## Crystals that contain silicon: volume per atom and density

We calculated the volume per atom and density of 8 crystals that contain silicon with MACE-MPA-0, using MACE. The table collects the results. Mean atomic mass is given for reference. It is determined by the formula, not computed.

```
crystal      structure  mean atomic mass (u)  volume per atom (Å³)  density (g/cm³)
Si2Bi2O         I4/mmm                 98.03                  32.2             5.05
PdRuSi2         Pmn2_1                 65.91                  14.2             7.72
ZrSi              Pnma                 59.65                  17.6             5.63
Cd2SiO4           Pbam                 45.27                  11.2             6.68
Zr2HfSiO8         R-3m                 43.08                  10.4             6.86
MnSi       zinc blende                 41.51                  18.8             3.66
Ti2NbSi6          C222                 39.68                  14.3             4.62
SiGeO4            Fmmm                 27.45                  19.7             2.31
```

The volume per atom ranges from 10.4 Å³ for Zr2HfSiO8 up to 32.2 Å³ for Si2Bi2O. Crystals with a higher density mostly have a smaller volume per atom.

MnSi and Si2Bi2O are one counterexample. The density of Si2Bi2O (5.05 g/cm³) is higher than that of MnSi (3.66 g/cm³), but the volume per atom of Si2Bi2O (32.2 Å³) is larger than that of MnSi (18.8 Å³). Si2Bi2O has the larger volume per atom, yet it is the denser of the two. The reason is mass: its atoms weigh 98.03 u on average, against 41.51 u for MnSi. Density is mean atomic mass over volume per atom, so the heavier atoms more than make up for the extra volume.